**Calculated mean nearest-neighbour distance, layer spacing and energy above the bulk for sheets that contain selenium**

The table holds calculated mean nearest-neighbour distance, layer spacing and energy above the bulk. It covers 13 sheets that contain selenium. The calculations used PET-OMAD-S+D3(BJ) in UPET.

```
crystal          form  mean nearest-neighbour distance (Å)  layer spacing (Å)  energy above the bulk (J/m²)
WTeSe        3 layers                                 2.58             6.4689                         1.067
MoSe2        5 layers                                 2.50             6.1963                         0.943
W2Mo2SeS7    2 layers                                 2.39             5.9009                         0.925
WMoSe2S2     3 layers                                 2.42             6.0450                         0.925
Mo3SeS5      2 layers                                 2.39             5.8781                         0.909
BiSb3Te4Se2  2 layers                                 2.95             9.6361                         0.721
As2Se3       2 layers                                 2.63             8.8972                         0.710
BiSbTeSe2    2 layers                                 2.85             9.3603                         0.699
Bi2TeSe2     2 layers                                 2.91             9.4167                         0.678
Bi2TeSeS     3 layers                                 2.86             9.2953                         0.653
HfSnSe2S2    3 layers                                 2.58             5.7726                         0.608
In3Se2S      2 layers                                 2.57             8.0019                         0.496
Al2TeSe      2 layers                                 2.53             8.3059                         0.411
```

- In most cases a larger mean nearest-neighbour distance goes with a larger layer spacing. This is a tendency, not a law.
- An exception: HfSnSe2S2 has a larger mean nearest-neighbour distance than MoSe2 (2.58 Å against 2.50 Å). Its layer spacing is smaller all the same (5.7726 Å against 6.1963 Å).
- The tendency also fails for WTeSe compared with Al2TeSe. WTeSe has the larger mean nearest-neighbour distance (2.58 Å against 2.53 Å). Its layer spacing is nevertheless smaller (6.4689 Å against 8.3059 Å).
- For the 4 crystals that contain bismuth, the layer spacing averages 9.4271 Å. The remaining crystals average 6.8296 Å.